### Calculated density of states near the Fermi level, maximum shift of a host atom and outward shift of the neighbours for point defects in crystals that contain carbon

The following density of states near the Fermi level, maximum shift of a host atom and outward shift of the neighbours of 6 point defects in crystals that contain carbon were calculated with VASP 6.6.1 at the PBE level.

```
crystal    crystal structure                                               defect  DOS within 0.4 eV of the Fermi level (states/eV per atom)  max. shift of a host atom (Å)  mean outward shift of neighbours (Å)
Hf4C3N                  R-3m      N-on-C antisite (site 2 of 2), cell of 32 atoms                                                       0.18                           0.02                                  0.01
NbW2CN2                 P3m1            N vacancy (next to 6 W), cell of 23 atoms                                                       0.35                           0.03                                 −0.02
Ta2VC3                 P-3m1                   Ta-on-V antisite, cell of 24 atoms                                                       0.39                           0.04                                  0.04
Zr2Hf2C3N                R3m  C vacancy (next to 3 Hf and 3 Zr), cell of 31 atoms                                                       0.22                           0.07                                  0.07
Zr4C3N                 Pm-3m           Zr vacancy (next to 6 C), cell of 31 atoms                                                       0.27                           0.08                                  0.08
Ti3CN2                 P-3m1           Ti vacancy (next to 6 N), cell of 23 atoms                                                       0.25                           0.08                                  0.08
```

No clear link between density of states near the Fermi level and maximum shift of a host atom appears among these crystals. The Ta-on-V antisite in Ta2VC3 has the highest density of states near the Fermi level in the table (0.39 states/eV per atom), and the N-on-C antisite in Hf4C3N has the lowest density of states near the Fermi level (0.18 states/eV per atom).